UPET 0.3.1 calculations with PET-OMat-S supplied the mean nearest-neighbour distance, elastic constant C44 and elastic constant C12 of the 12 crystals that contain sulfur tabulated below.

| crystal | mean nearest-neighbour distance (Å) | C44 (GPa) | C12 (GPa) |
|---|---|---|---|
| K6InAuS4 (R-3) | 2.8333 | 6 | 10.8 |
| SnS (rock salt) | 2.9242 | 12 | 15.1 |
| BaSnS2 (R-3m) | 3.0558 | 36 | 26.7 |
| BaCa2S3 (P-3m1) | 2.9468 | 38 | 28.7 |
| ZnPbSeS (R3m) | 2.5078 | 10 | 31.1 |
| Zn2CdTeS2 (P3m1) | 2.4714 | 17 | 35.0 |
| CdHgS2 (P3m1) | 2.5801 | 14 | 43.4 |
| MgHgS2 (P3m1) | 2.5051 | 17 | 45.1 |
| CaCdCu4Sn2S8 (P-42m) | 2.3879 | 16 | 55.4 |
| KGdIr2S6 (P4/mmm) | 2.5147 | 22 | 68.3 |
| Cu6TeS5 (P3m1) | 2.2710 | 13 | 68.3 |
| ZnCo4NiS8 (F-43m) | 2.2451 | 37 | 82.5 |

In this set the mean nearest-neighbour distance is largest for BaSnS2 (3.0558 Å) and smallest for ZnCo4NiS8 (2.2451 Å). Crystals with a higher elastic constant C12 tend to have a smaller mean nearest-neighbour distance. Against the trend, KGdIr2S6 combines a higher elastic constant C12 than Zn2CdTeS2 (68.3 GPa versus 35.0 GPa) with a larger mean nearest-neighbour distance (2.5147 Å versus 2.4714 Å). Also at odds with the tendency is BaSnS2 relative to K6InAuS4. Its elastic constant C12 (26.7 GPa) is higher than that of K6InAuS4 (10.8 GPa), and still its mean nearest-neighbour distance (3.0558 Å) is larger than the value for K6InAuS4 (2.8333 Å). Whether each of these crystals can actually be made is not shown by such calculations. Some of them exist only on paper.